### Calculated lattice parameter c, formation energy and Fermi velocity for crystals of space group P3m1 that contain phosphorus

This table collects 7 crystals of space group P3m1 that contain phosphorus. Their lattice parameter c, formation energy and Fermi velocity were calculated with VASP 6.6.1 at the LDA level. Unlike the other columns, the mean atomic mass is worked out from the formula alone. The calculations do not tell us which of these crystals can be made, and a few of them have only been studied on paper.

| crystal | c (Å) | mean atomic mass (u) | formation energy (eV/atom) | mean Fermi velocity (×10⁵ m/s) |
|---|---|---|---|---|
| OsPbAsP | 8.0612 | 125.83 | 0.265 | 4.7 |
| MnPbAsP | 7.5011 | 92.01 | 0.164 | 3.8 |
| RuPbAsP | 8.1921 | 103.54 | 0.134 | 5.2 |
| CdSiP2 | 6.5478 | 50.61 | 0.007 | 4.0 |
| TaNbP2 | 7.7064 | 83.95 | -0.146 | 2.3 |
| GaInSbP | 6.9044 | 84.32 | -0.166 | 3.7 |
| HfMoPC | 6.3431 | 79.36 | -0.563 | 3.3 |

On the whole, Fermi velocity and formation energy rise together here: a higher Fermi velocity usually comes with a higher formation energy. An example that goes the other way: the Fermi velocity of RuPbAsP (5.2 ×10⁵ m/s) is higher than that of OsPbAsP (4.7 ×10⁵ m/s), and still RuPbAsP has a lower formation energy, 0.134 eV/atom compared with 0.265 eV/atom. If you split the table, the 3 crystals that contain lead come to a mean Fermi velocity of 4.6 ×10⁵ m/s, compared with 3.3 ×10⁵ m/s for the rest.